## Maximum gap near the Fermi level, distance to the site's neighbours and change in volume per atom of point defects in crystals that contain scandium

Each row gives maximum gap near the Fermi level, distance to the site's neighbours and change in volume per atom for one of 13 point defects in crystals that contain scandium. The numbers were calculated with PBEsol, using VASP 6.6.1.

```
crystal     crystal structure                      defect  max. gap near the Fermi level (eV)  mean distance to neighbours (Å)  change in volume (%)
ScInCu2O4               P-3m1  Cl-doped, cell of 32 atoms                               0.748                           2.2200                  2.99
YSc3O6                     R3  Sn-doped, cell of 40 atoms                               2.905                           2.2083                  1.80
Sc3InN4                  Cmmm                     6.25% C                               0.245                           2.2743                  0.66
ScAlInN3                 P3m1  Hg-doped, cell of 36 atoms                               0.645                           2.2347                  0.48
ScAl3In2N6               P3m1  Sn-doped, cell of 36 atoms                               0.705                           2.0584                 -0.02
Sc4AlN5                  I4/m   O-doped, cell of 30 atoms                               0.294                           2.2560                 -0.33
Sc5InN6                  Cmmm   O-doped, cell of 24 atoms                               0.350                           2.2990                 -0.37
YScAl2N4                 R-3m   O-doped, cell of 32 atoms                               0.505                           2.2628                 -0.59
Sc2Al2InN5               R-3m                    16.7% Mg                               1.501                           2.2121                 -0.61
LuScTi2O7                  C2                       25% V                               2.736                           1.8070                 -0.67
Sc2O3                    R-3c  Al-doped, cell of 40 atoms                               4.180                           1.9815                 -1.70
ScAlIn2O6                  R3                      25% Zn                               2.777                           2.1512                 -1.79
Y2ScInN4                  R3m  Ti-doped, cell of 32 atoms                               0.410                           2.1911                 -1.83
```

In this table, the maximum gap near the Fermi level tends to drop as the distance to the site's neighbours rises. Cl-doped ScInCu2O4 breaks the pattern when set beside Ti-doped Y2ScInN4. Its distance to the site's neighbours is larger (2.2200 Å against 2.1911 Å). Its maximum gap near the Fermi level, however, is larger (0.748 eV against 0.410 eV). 5 crystals in the table contain oxygen. Their mean maximum gap near the Fermi level is 2.669 eV, compared with 0.582 eV for the remaining ones.